## Computed minimum direct gap and density for crystals of four elements

The minimum direct gap and density shown here for 9 crystals of four elements come from PBE calculations run in VASP.

| crystal | structure | minimum direct gap (eV) | density (g/cm³) |
|---|---|---|---|
| LuSc2Al3O9 | Cmmm | 2.0 | 5.511 |
| Sr3Hf2SnO9 | P4/mmm | 3.1 | 6.936 |
| BaSrTi2O6 | I4mm | 1.8 | 5.360 |
| SrCaTi2O6 | I4mm | 2.0 | 4.321 |
| BaMgTeSe | R3m | 1.7 | 4.831 |
| CsAgAuCl3 | Ama2 | 2.0 | 4.365 |
| SrHgPCl | Pmm2 | 0.8 | 4.998 |
| YBi2BrO4 | P4/mmm | 1.7 | 7.541 |
| Cs3RbPt2Cl12 | P-4m2 | 2.0 | 3.743 |

The density doesn't follow the minimum direct gap in any obvious pattern across this table. For the 5 crystals that contain oxygen, the mean density comes to 5.934 g/cm³. The remaining crystals average 4.484 g/cm³. The highest density in the table belongs to YBi2BrO4, at 7.541 g/cm³, and the lowest density belongs to Cs3RbPt2Cl12, at 3.743 g/cm³.